# Crystals of space group P-6m2 and their calculated birefringence, density and shear modulus

Collected here are the birefringence, density and shear modulus of 6 crystals of space group P-6m2. None of the values is taken from experiment, since each was obtained in a PBEsol calculation with VASP.

```
crystal	birefringence, extraordinary less ordinary index	density (g/cm³)	shear modulus (GPa)
Na2Be3S4	-0.3348	1.9	19.11
CsRbZn2Br6	0.0628	4.6	4.74
Ba3SeS2	0.0715	4.7	22.21
Y2AlGaO6	-0.0299	5.1	79.93
LuY2ScO6	-0.0124	5.9	68.11
La2LuScO6	0.0079	6.4	60.94
```

A general tendency emerges from the data, in that a higher shear modulus is usually found in crystals with a higher density. Not all crystals follow the trend, as La2LuScO6 and Y2AlGaO6 show. The density is higher for La2LuScO6 (6.4 g/cm³ versus 5.1 g/cm³), but the shear modulus of La2LuScO6, 60.94 GPa, is lower than that of Y2AlGaO6, 79.93 GPa. If only the 3 crystals that contain oxygen are considered, the average shear modulus is 69.66 GPa, whereas the other crystals give an average of 15.35 GPa. Of all the crystals listed, Y2AlGaO6 shows the highest shear modulus (79.93 GPa) and CsRbZn2Br6 the lowest (4.74 GPa).